Computed volume per atom and lattice thermal conductivity at 300 K of crystals of space group P3m1

For 7 crystals of space group P3m1, the volume per atom and lattice thermal conductivity at 300 K were calculated with PET-OMat-S using UPET, and the results are collected in the table. The mean atomic mass was taken from the chemical formula and was not calculated.

```
crystal     volume per atom (Å³)  lattice thermal conductivity at 300 K (W/(m K))  mean atomic mass (u)
Ga2BSbAs2                   22.0                                            29.24                  70.3
Al2GaAs3                    23.6                                            35.98                  58.1
Al2InAs2P                   24.4                                            16.09                  58.3
SiGe2Sn3                    29.5                                            25.41                  88.2
Al5InSb6                    31.2                                            13.17                  81.7
Mg2ZnCdTe4                  33.8                                             4.12                  92.1
MgCdHgTe3                   35.9                                             1.98                 120.0
```

Of the crystals in the table, MgCdHgTe3 had the largest volume per atom, at 35.9 Å³, and Ga2BSbAs2 the smallest volume per atom, at 22.0 Å³. Crystals with a larger volume per atom mostly had a lower lattice thermal conductivity at 300 K. The tendency did not hold for Al2GaAs3 and Ga2BSbAs2. Although the volume per atom of Al2GaAs3 was larger (23.6 Å³, compared with 22.0 Å³), its lattice thermal conductivity at 300 K came out higher (35.98 W/(m K), compared with 29.24 W/(m K)). We compared the 3 crystals that contain arsenic with the rest: their mean volume per atom was 23.3 Å³, compared with 32.6 Å³ for the others.